All Poisson's ratio and density values for the 6 crystals of two elements below were calculated in LAMMPS 22 Jul 2025 at the EAM level.

| crystal | Poisson's ratio | density (g/cm³) |
|---|---|---|
| Ni3Pd (R-3m) | 0.33 | 9.7 |
| Al3Co (R-3m) | 0.31 | 4.1 |
| WMo (P4/nmm) | 0.29 | 14.7 |
| Mg2Ag5 (C2/m) | 0.39 | 7.6 |
| FeCo4 (C2/m) | 0.36 | 8.6 |
| NiAu7 (Fm-3m) | 0.41 | 18.3 |

Of all the crystals in the table, NiAu7 shows the highest density (18.3 g/cm³) and Al3Co the lowest (4.1 g/cm³). No consistent pattern links the Poisson's ratio to the density among the crystals listed.